A table of films with (100) faces with their ionisation energy, band gap and electron affinity

For 6 films with (100) faces, the ionisation energy, band gap and electron affinity given below were calculated with rVV10 using VASP. All structures were taken after a relaxation with PBE.

\begin{tabular}{lrrrrr}
\hline
crystal & crystal structure & film & ionisation energy (eV) & band gap (eV) & electron affinity (eV) \\
\hline
TiO2(100) & – & 14 Å, O at the surface & 7.7 & 2.2 & 5.558 \\
In2SeS2(100) & C2 & 4.9 Å & 6.1 & 0.6 & 5.457 \\
Al2GaInN4(100) & I-4 & 11.5 Å & 5.0 & 0.3 & 4.621 \\
Sc2GeTe2Se2(100) & Imm2 & 8.6 Å & 4.7 & 0.5 & 4.202 \\
LaCuSeO(100) & P4/nmm & 4.1 Å & 4.1 & 0.9 & 3.221 \\
HfO2(100) & P4\_2/nmc & 9.0 Å & 5.3 & 3.0 & 2.285 \\
\hline
\end{tabular}

The largest electron affinity belongs to TiO2(100), at 5.558 eV. The smallest belongs to HfO2(100), at 2.285 eV. Crystals with a larger electron affinity mostly have a higher ionisation energy as well. For Sc2GeTe2Se2(100) and HfO2(100), the electron affinity is 4.202 eV and 2.285 eV, and the ionisation energy is 4.7 eV and 5.3 eV. Here the crystal with the larger electron affinity has the lower ionisation energy, against the tendency. The electron affinity is 5.558 eV for TiO2(100) and 5.457 eV for In2SeS2(100), nearly the same. The ionisation energy, however, is 7.7 eV for TiO2(100) and 6.1 eV for In2SeS2(100).